Density of states near the Fermi level, distance to the site's neighbours and change in volume per atom of point defects in crystals that contain copper

Below you'll find 16 point defects in crystals that contain copper with their density of states near the Fermi level, distance to the site's neighbours and change in volume per atom. These are calculated values. The method was LDA, run in CP2K.

```
crystal     crystal structure                                             defect  DOS within 0.4 eV of the Fermi level (states/eV per atom)  mean distance to neighbours (Å)  change in volume (%)
CuAg                   P4/nmm                                             25% Cd                                                      0.270                             2.74                 7.323
Cu3Sn                    Pmmn                                           16.7% Ag                                                      0.246                             2.79                 5.642
MgCuPI                   Pmm2                                             25% Te                                                      0.357                             2.66                 4.226
NiCuSb2                 P-3m1                                           11.1% Al                                                      0.396                             2.68                 1.852
Ni2Cu2N                P4/mmm                                             25% Al                                                      0.456                             1.91                 1.256
Co2CuS4                spinel                                           12.5% Si                                                      0.443                             2.26                 1.098
TiAl2NiCu4               Pmmm      25% Ge, +1% biaxial strain in the (010) plane                                                      0.561                             2.65                 0.554
Al2Cu            antifluorite                                             25% Ge                                                      0.258                             2.47                 0.382
ZnCuO2                   P3m1                                           11.1% Ga                                                      0.636                             1.86                 0.304
CuSn3O4                  P4mm                                           16.7% Al                                                      0.100                             1.84                 0.158
Ga2Cu                  P4/mmm                                             25% Al                                                      0.244                             2.63                -0.045
LaCu2Ge2               I4/mmm                                             10% Si                                                      0.252                             2.37                -0.534
MgZrCu2C2              P4/mmm                                            12.5% N                                                      0.423                             1.86                -0.746
Al7Cu                    C2/m  14.3% Si, −3.6% biaxial strain in the (001) plane                                                      0.352                             2.73                -1.105
Zr2CuSb3                P-4m2                         Ge-doped, cell of 24 atoms                                                      0.559                             2.76                -1.277
In4CuAg                  I422                                             25% Ge                                                      0.322                             3.19                -4.184
```

I see no clear relation between density of states near the Fermi level and distance to the site's neighbours in this table.